Crystals of three elements: minimum direct gap and volume per atom

For 8 crystals of three elements we computed the minimum direct gap and volume per atom with r2SCAN+SOC in the unnamed plane-wave code, and the results are collected in the table.

| crystal | minimum direct gap (eV) | volume per atom (Å³) |
|---|---|---|
| Li7TaO6 (R3) | 5.17 | 9.1 |
| Li7BiO6 (R3) | 2.87 | 9.8 |
| ZnSiN2 (Pna2_1) | 4.15 | 10.3 |
| HfGeO4 (I4_1/a) | 5.14 | 10.3 |
| Hf3GeO8 (P-4m2) | 1.67 | 10.9 |
| ZnGeN2 (Pna2_1) | 2.30 | 11.3 |
| ZnHgS2 (P6_3mc) | 0.82 | 22.5 |
| Ca3SiTe (P-6m2) | 0.66 | 30.3 |

Sorted from the largest volume per atom to the smallest volume per atom, the list starts with Ca3SiTe at 30.3 Å³ and ends with Li7TaO6 at 9.1 Å³. A smaller minimum direct gap is usually found in the crystals with a larger volume per atom, although not in every case. An example that breaks the trend is HfGeO4, which has a larger volume per atom than Li7BiO6 (10.3 Å³ and 9.8 Å³) but a minimum direct gap that is larger (5.14 eV and 2.87 eV). Of the crystals in the table, 4 contain oxygen. Their mean volume per atom is 10.0 Å³, while the others have a mean of 18.6 Å³.